The table below gives calculated density, bulk modulus and shear modulus for 11 crystals of space group Cm, obtained with PET-OMat-S as implemented in UPET. Mean atomic masses are included for reference and are derived from the formulae, not from the calculations.

\begin{tabular}{lrrrr}
\hline
crystal & density (g/cm³) & bulk modulus (GPa) & mean atomic mass (u) & shear modulus (GPa) \\
\hline
Si8SnC3 & 3.009 & 66.3 & 31.6 & 38.20 \\
Al3Ga3As4P2 & 3.977 & 67.8 & 54.3 & 41.76 \\
Mg4BeCdTe6 & 4.182 & 36.9 & 82.0 & 14.44 \\
Sr4LiGaAs4 & 4.256 & 36.2 & 72.7 & 23.13 \\
Si2GeSnC2 & 4.883 & 118.1 & 45.3 & 76.47 \\
Al2GaIn2Sb5 & 4.911 & 42.8 & 96.2 & 23.28 \\
AlGa3In2Sb5As & 5.120 & 42.8 & 95.8 & 24.38 \\
Ga2InSbAs2 & 5.258 & 49.8 & 87.6 & 29.49 \\
Ga5InSb5As & 5.303 & 43.6 & 95.6 & 26.53 \\
Sc2GaIn3N6 & 6.726 & 157.8 & 49.0 & 90.51 \\
Ta2MoSi5Ge & 8.458 & 176.8 & 74.5 & 129.67 \\
\hline
\end{tabular}

Sorting the table by shear modulus shows that the bulk modulus is mostly higher where the shear modulus is higher, though not in every case. One counter-example is Sr4LiGaAs4, whose shear modulus of 23.13 GPa is higher than the 14.44 GPa of Mg4BeCdTe6. Even so, its bulk modulus is lower, at 36.2 GPa compared with 36.9 GPa. Across the set, shear modulus ranges from 14.44 GPa for Mg4BeCdTe6 to 129.67 GPa for Ta2MoSi5Ge. Of the crystals in the table, 3 contain silicon. Their mean shear modulus is 81.45 GPa, whereas the others average 34.19 GPa.